## Table: maximum zone-centre phonon frequency without LO shift and volume per atom of crystals of space group P6_3/mmc

This table gives calculated values of the maximum zone-centre phonon frequency without LO shift and volume per atom for 8 crystals of space group P6_3/mmc. All calculations were carried out with PBEsol in VASP.

```
crystal  max. phonon at Γ, no LO shift (cm⁻¹)  volume per atom (Å³)
TaCr2                                   398.3                13.439
LiInC                                   540.9                14.695
Ti3GeC2                                 678.1                12.010
Ti3TaC2                                 676.5                12.647
Al3Sn                                   239.8                19.049
Ir2Si                                   365.7                13.528
CsMgBr3                                 328.6                31.930
Pd                                      229.2                14.563
```

On the whole, the maximum zone-centre phonon frequency without LO shift is lower where the volume per atom is larger. Compare LiInC with Ir2Si: LiInC has the larger volume per atom (14.695 Å³ against 13.528 Å³) but the higher maximum zone-centre phonon frequency without LO shift (540.9 cm⁻¹ against 365.7 cm⁻¹). Another pair that breaks the pattern is CsMgBr3 and Pd. Although CsMgBr3 has the larger volume per atom, at 31.930 Å³ compared with 14.563 Å³, its maximum zone-centre phonon frequency without LO shift of 328.6 cm⁻¹ is higher than that of Pd, which is 229.2 cm⁻¹. A similar volume per atom does not imply a similar maximum zone-centre phonon frequency without LO shift. For LiInC and Pd the volumes per atom are 14.695 Å³ and 14.563 Å³, whereas the maximum zone-centre phonon frequencies without LO shift are 540.9 cm⁻¹ and 229.2 cm⁻¹. At the top of the range for volume per atom is CsMgBr3, with 31.930 Å³. At the bottom is Ti3GeC2, with 12.010 Å³.